The table below lists the net spin moment per atom and density of states near the Fermi level of 6 films with (110) faces, calculated with optB86b-vdW in VASP 6.6.1. The calculations were performed on structures that had been relaxed with PBE beforehand.

```
crystal         crystal structure                    film  net moment per atom (μB)  DOS within 0.2 eV of the Fermi level (states/eV per atom)
Mn2Fe3Ni5(110)                  –  9 Å, Mn at the surface                       1.9                                                       0.91
FeNi(110)                       –  9 Å, Fe at the surface                       1.7                                                       0.97
Fe3Ni5Ru2(110)                  –  9 Å, Ru at the surface                       1.4                                                       1.17
Fe3Ni5Cu2(110)                  –  9 Å, Cu at the surface                       1.1                                                       0.89
AlFe(110)               CsCl type                   6.1 Å                       0.8                                                       1.31
Ni2CuIr(110)                 Pmmm                   8.5 Å                       0.2                                                       1.56
```

Of all entries, Mn2Fe3Ni5(110) has the largest net spin moment per atom and Ni2CuIr(110) the smallest net spin moment per atom, at 1.9 μB and 0.2 μB respectively. For most pairs of crystals in the table, the one with the higher density of states near the Fermi level has the smaller net spin moment per atom. One departure from the trend concerns FeNi(110) and Fe3Ni5Cu2(110). With 0.97 states/eV per atom against 0.89 states/eV per atom, FeNi(110) has the higher density of states near the Fermi level, but its net spin moment per atom (1.7 μB) is larger than that of Fe3Ni5Cu2(110) (1.1 μB).